In the table, 19 crystals that contain lanthanum appear with their net spin moment per atom and volume per atom. Each value was calculated with PBE in VASP.

```
crystal,net moment per atom (μB),volume per atom (Å³)
La3ZnNi3 (Cmcm),0.00,21.3
LaIn6Ni3 (Pmmn),0.00,20.6
La7Mn2Zn (P4/mbm),0.00,30.2
LaCoNi2B (Imma),0.00,14.4
La2Ni3Si6 (Cmcm),0.00,17.5
La2AlCo2 (P4/mbm),0.05,20.9
La2NiSiO6 (P4/mmm),0.06,11.2
LaLu2TiO6 (P3m1),0.10,13.0
NaLaRu2O6 (P4/mmm),0.10,12.2
LaRu3Sn2 (P6/mmm),0.16,20.4
LaTiO3 (P-3m1),0.20,13.4
La3FeO6 (P3m1),0.50,15.1
La2YCr2Pb7 (Cmmm),0.61,28.8
LaMn2Ge2 (I4/mmm),0.82,18.3
LaMn6Ge4P2 (Cmcm),0.93,14.6
La9Mn8Fe2As10 (Immm),0.96,20.5
Ca3LaFe8 (P-4m2),1.13,18.8
La5Fe6Co13 (R-3m),1.22,15.3
LaGa3Fe10 (Fmm2),1.47,14.0
```

Knowing the net spin moment per atom of a crystal in this set did not tell us much about its volume per atom. Taking only the 5 crystals that contain iron, we obtained a mean net spin moment per atom of 1.06 μB, compared with 0.22 μB for all others.